### Computed minimum optical phonon frequency and transverse speed of sound across crystals that contain indium

Calculated with SevenNet-l3i5 in SevenNet, the minimum optical phonon frequency and transverse speed of sound of 11 crystals that contain indium are collected in the table below.

| crystal | structure | min. optical phonon at Γ (cm⁻¹) | transverse speed of sound (km/s) |
|---|---|---|---|
| AlGaIn2O6 | R3 | 135.0 | 3.5 |
| LiInO | P4/mmm | 127.0 | 3.0 |
| InFeO3 | R3c | 123.3 | 3.1 |
| Mn6AlIn | Pm-3 | 104.9 | 2.7 |
| Sc3Al2InN6 | Cm | 99.6 | 4.3 |
| AlGaInP3 | Imm2 | 81.6 | 3.2 |
| NaMn2InS4 | I-42m | 78.7 | 1.9 |
| In2CdTe2Se2 | C2 | 43.4 | 1.5 |
| Al2In2Sb3P | Pmm2 | 42.6 | 2.1 |
| InNiAg2Au | R3m | 38.8 | 1.3 |
| In2SbAs | P3m1 | 38.2 | 1.7 |

Where the transverse speed of sound is higher, the minimum optical phonon frequency is usually higher too. Compare Sc3Al2InN6 with LiInO: the transverse speed of sound is 4.3 km/s against 3.0 km/s, while the minimum optical phonon frequency is 99.6 cm⁻¹ against 127.0 cm⁻¹, so Sc3Al2InN6 has the lower minimum optical phonon frequency despite the higher transverse speed of sound. Of the crystals listed, 5 contain aluminium. Their mean transverse speed of sound is 3.2 km/s, while that of the others is 2.1 km/s. Some of these crystals exist only on paper, and calculations of this kind do not show which can be made.